Minimum direct gaps for a set of crystals with the antifluorite structure

This table gathers calculated values of minimum direct gaps for 12 crystals with the antifluorite structure. The calculations used G0W0@PBEsol and were run in VASP. Before the calculations, the structures were relaxed using PBEsol. Mean atomic masses are taken from the chemical formulas rather than from the calculations.

| crystal | minimum direct gap (eV) | mean atomic mass (u) |
|---|---|---|
| Rb2Te | 3.6 | 99.51 |
| Na2O | 3.8 | 20.66 |
| Li2S | 6.0 | 15.31 |
| Rb2Se | 3.7 | 83.30 |
| K2S | 4.2 | 36.75 |
| K2O | 3.9 | 31.40 |
| Na2S | 4.2 | 26.01 |
| Rb2S | 4.0 | 67.67 |
| K2Se | 3.9 | 52.39 |
| Li2Se | 5.0 | 30.95 |
| Li2Te | 4.5 | 47.16 |
| Li2O | 7.9 | 9.96 |

The mean atomic mass and the minimum direct gap broadly move in opposite directions: where the mean atomic mass is higher, the minimum direct gap is mostly smaller. The trend does not hold for Li2Te and Na2O. Although Li2Te has the higher mean atomic mass (47.16 u versus 20.66 u), its minimum direct gap of 4.5 eV is larger than the 3.8 eV of Na2O. Replacing one element by its heavier group neighbours lowers the minimum direct gap each time: Li2O 7.9 eV, Li2S 6.0 eV, Li2Se 5.0 eV, Li2Te 4.5 eV.